The following net spin moment per atom, density of states near the Fermi level and degree of spin polarisation near the Fermi level of 8 crystals of three elements were calculated with VASP 6.6.1 at the MS2 level. All crystal structures are those relaxed with PBEsol before the present runs. The mean atomic mass needs no calculation of the crystal and is derived from the formula alone.

| crystal | net moment per atom (μB) | DOS within 0.2 eV of the Fermi level (states/eV per atom) | degree of spin polarisation (%) | mean atomic mass (u) |
|---|---|---|---|---|
| V2Cu3Ir3 (P-4m2) | 0.27 | 0.63 | 62.97 | 108.6 |
| Cu2PtRh (P4/mmm) | 0.30 | 1.00 | 37.17 | 106.3 |
| Co3Au3Sn2 (P-6m2) | 0.65 | 0.55 | 39.14 | 125.6 |
| LuFe2Pb2 (I4/mmm) | 0.94 | 0.66 | 12.53 | 140.2 |
| LaFe2Pb2 (I4/mmm) | 1.07 | 0.61 | 29.21 | 133.0 |
| MnGa2Fe (P4/mmm) | 1.11 | 0.60 | 55.05 | 62.6 |
| MnCuPd2 (Heusler) | 1.14 | 0.23 | 1.54 | 82.8 |
| Fe5Co4Pt (P4/mmm) | 2.20 | 0.55 | 50.35 | 71.0 |

The net spin moment per atom ranges from 0.27 μB for V2Cu3Ir3 to 2.20 μB for Fe5Co4Pt. The density of states near the Fermi level tends to run against the net spin moment per atom: a larger net spin moment per atom usually comes with a lower density of states near the Fermi level. The tendency does not hold for LaFe2Pb2 and Co3Au3Sn2. With a larger net spin moment per atom (1.07 μB against 0.65 μB), LaFe2Pb2 still has a higher density of states near the Fermi level (0.61 states/eV per atom against 0.55 states/eV per atom). The 4 crystals that contain iron have a mean net spin moment per atom of 1.33 μB, the others one of 0.59 μB.